## The transverse speed of sound, Poisson's ratio and Young's modulus of crystals of space group Fm-3m that contain fluorine

Calculations with PET-OMat-S in UPET give the transverse speed of sound, Poisson's ratio and Young's modulus of the 13 crystals of space group Fm-3m that contain fluorine listed below.

```
crystal    transverse speed of sound (km/s)  Poisson's ratio  Young's modulus (GPa)
Tl2SiF6                                 0.9           0.3823                  14.11
Cs2SiF6                                 1.3           0.3380                  16.13
Rb2SiF6                                 1.5           0.3179                  19.84
K2SiF6                                  1.8           0.3110                  22.71
Rb2KAsF6                                1.9           0.3374                  31.20
Cs2NaInF6                               1.9           0.2792                  43.37
Cs2TlNiF6                               2.0           0.2946                  58.75
Na2NiF6                                 2.0           0.3119                  33.08
Cs2NaYF6                                2.0           0.2737                  42.12
Rb2KScF6                                2.1           0.3080                  36.47
Rb2KAlF6                                2.4           0.2877                  48.58
RbKCo2F6                                2.8           0.2904                  85.74
CoSnF6                                  3.0           0.3154                  84.96
```

Tl2SiF6 has the highest Poisson's ratio in the table, 0.3823, and Cs2NaYF6 has the lowest, at 0.2737. Crystals with a higher Young's modulus mostly have a lower Poisson's ratio. The tendency does not hold for CoSnF6 and Cs2NaYF6. The Young's modulus of CoSnF6 is higher (84.96 GPa against 42.12 GPa), but its Poisson's ratio is higher (0.3154 against 0.2737). In the series K2SiF6 0.3110, Rb2SiF6 0.3179, Cs2SiF6 0.3380, only one element changes, moving down its group, and each step raises the Poisson's ratio.